Listed below are 8 silicon-doped crystals with their substitution energy and density of states near the Fermi level, as obtained from PBE calculations in the unnamed code.

```
crystal     crystal structure                             defect  substitution energy (eV)  DOS within 0.4 eV of the Fermi level (states/eV per atom)
MnPTe3                      –  Si-doped, sheet, cell of 30 atoms                      −0.8                                                      0.466
BaSrPd4As4               C2/m         Si-doped, cell of 30 atoms                      −0.1                                                      0.466
GaB2Sb2As                P3m1         Si-doped, cell of 24 atoms                      −0.4                                                      0.187
Zr2NbMoC4                C2/m         Si-doped, cell of 32 atoms                       2.0                                                      0.356
PtSb2                    Pa-3         Si-doped, cell of 48 atoms                       0.4                                                      0.214
NbAl10Mo                  R-3         Si-doped, cell of 48 atoms                       0.4                                                      0.236
Zr3CN2                   C2/m         Si-doped, cell of 24 atoms                       3.5                                                      0.305
Ga2SbAs                   R3m         Si-doped, cell of 28 atoms                       1.0                                                      0.134
```

The data give no consistent trend of density of states near the Fermi level with substitution energy. The 3 crystals that contain antimony have a mean density of states near the Fermi level of 0.178 states/eV per atom, the remaining ones a mean of 0.366 states/eV per atom. The defects are neutral. Their energies refer to atoms exchanged with the pure elements.